Calculated work function and surface energy of 12 films that contain gold are collected in the table. All values were obtained with PBEsol in the unnamed code.

```
crystal	crystal structure	film	work function (eV)	surface energy (J/m²)
Ni3Au2(10-11)	R-3m	7.0 Å	5.135	1.5
Cu3Au(111)	Cu3Au type	8.6 Å	4.974	1.4
AgAu3(010)	C2/m	8.6 Å	4.888	1.2
Ag3Au2(10-11)	R-3m	9.9 Å	4.702	1.2
Al4CuAu(110)	Cmme	8.8 Å	4.430	1.0
CuAu5Sn6(100)	C2/m	6.6 Å	4.553	0.8
AuSn2(100)	Pbca	6.9 Å	4.167	0.7
InAuSn(11-20)	R-3m	7.0 Å	4.332	0.6
NaAuPb(110)	Fmmm	4.9 Å	3.507	0.5
InAu3Sb2(110)	I4/mmm	5.6 Å	4.551	0.5
In2AuSb3(010)	Imm2	7.0 Å	4.816	0.5
InAu3BiSb(010)	P2_1/m	8.2 Å	4.065	0.5
```

Crystals with a larger work function tend to have a higher surface energy as well. The trend does not hold for In2AuSb3(010) and Al4CuAu(110). Although the work function of In2AuSb3(010) is larger (4.816 eV compared with 4.430 eV), its surface energy is lower, at 0.5 J/m² against 1.0 J/m². InAu3Sb2(110) and AuSn2(100) likewise do not follow the tendency. The work function is larger for InAu3Sb2(110) (4.551 eV) than for AuSn2(100) (4.167 eV), whereas the surface energy is lower for InAu3Sb2(110) (0.5 J/m²) than for AuSn2(100) (0.7 J/m²). The work function is largest for Ni3Au2(10-11) (5.135 eV) and smallest for NaAuPb(110) (3.507 eV).